A table of mean nearest-neighbour distance, maximum zone-centre phonon frequency without LO shift and density for crystals that contain indium

For this exercise we take 10 crystals that contain indium and tabulate their mean nearest-neighbour distance, maximum zone-centre phonon frequency without LO shift and density, values that were calculated with PW91 using GPAW 26.7.0. The mean atomic mass is fixed by the formula, so it is not among the calculated results. Volumes calculated with PW91 are usually slightly larger than measured, which makes the densities slightly too low. We should add that calculations like these do not establish that all of the crystals can be made. Some of them exist only on paper.

```json
[
  {"crystal": "Al2GaInP4 (P3m1)", "mean nearest-neighbour distance (Å)": 2.410, "max. phonon at Γ, no LO shift (cm⁻¹)": 432, "mean atomic mass (u)": 45.30, "density (g/cm³)": 3.384},
  {"crystal": "GaInP2 (P-4m2)", "mean nearest-neighbour distance (Å)": 2.456, "max. phonon at Γ, no LO shift (cm⁻¹)": 330, "mean atomic mass (u)": 61.62, "density (g/cm³)": 4.330},
  {"crystal": "GaInAsP (P3m1)", "mean nearest-neighbour distance (Å)": 2.511, "max. phonon at Γ, no LO shift (cm⁻¹)": 309, "mean atomic mass (u)": 72.61, "density (g/cm³)": 4.803},
  {"crystal": "GaInAsP (Pmm2)", "mean nearest-neighbour distance (Å)": 2.490, "max. phonon at Γ, no LO shift (cm⁻¹)": 312, "mean atomic mass (u)": 72.61, "density (g/cm³)": 4.816},
  {"crystal": "GaInAs2 (P-4m2)", "mean nearest-neighbour distance (Å)": 2.553, "max. phonon at Γ, no LO shift (cm⁻¹)": 231, "mean atomic mass (u)": 83.60, "density (g/cm³)": 5.230},
  {"crystal": "GaInSb2 (P3m1)", "mean nearest-neighbour distance (Å)": 2.735, "max. phonon at Γ, no LO shift (cm⁻¹)": 197, "mean atomic mass (u)": 107.02, "density (g/cm³)": 5.407},
  {"crystal": "GaInSb2 (P-4m2)", "mean nearest-neighbour distance (Å)": 2.744, "max. phonon at Γ, no LO shift (cm⁻¹)": 191, "mean atomic mass (u)": 107.02, "density (g/cm³)": 5.415},
  {"crystal": "InC (P6_3/mmc)", "mean nearest-neighbour distance (Å)": 2.231, "max. phonon at Γ, no LO shift (cm⁻¹)": 468, "mean atomic mass (u)": 63.42, "density (g/cm³)": 6.378},
  {"crystal": "InAlN2 (P4/mmm)", "mean nearest-neighbour distance (Å)": 2.222, "max. phonon at Γ, no LO shift (cm⁻¹)": 610, "mean atomic mass (u)": 42.45, "density (g/cm³)": 6.420},
  {"crystal": "InN (wurtzite)", "mean nearest-neighbour distance (Å)": 2.177, "max. phonon at Γ, no LO shift (cm⁻¹)": 541, "mean atomic mass (u)": 64.41, "density (g/cm³)": 6.709}
]
```

The maximum zone-centre phonon frequency without LO shift is highest for InAlN2, at 610 cm⁻¹, and lowest for GaInSb2 (P-4m2), at 191 cm⁻¹. As a rule, though not without exceptions, a higher maximum zone-centre phonon frequency without LO shift goes together with a smaller mean nearest-neighbour distance in this table. InAlN2 and InN go against this tendency. InAlN2 has the higher maximum zone-centre phonon frequency without LO shift (610 cm⁻¹ against 541 cm⁻¹), yet its mean nearest-neighbour distance is larger: 2.222 Å against 2.177 Å.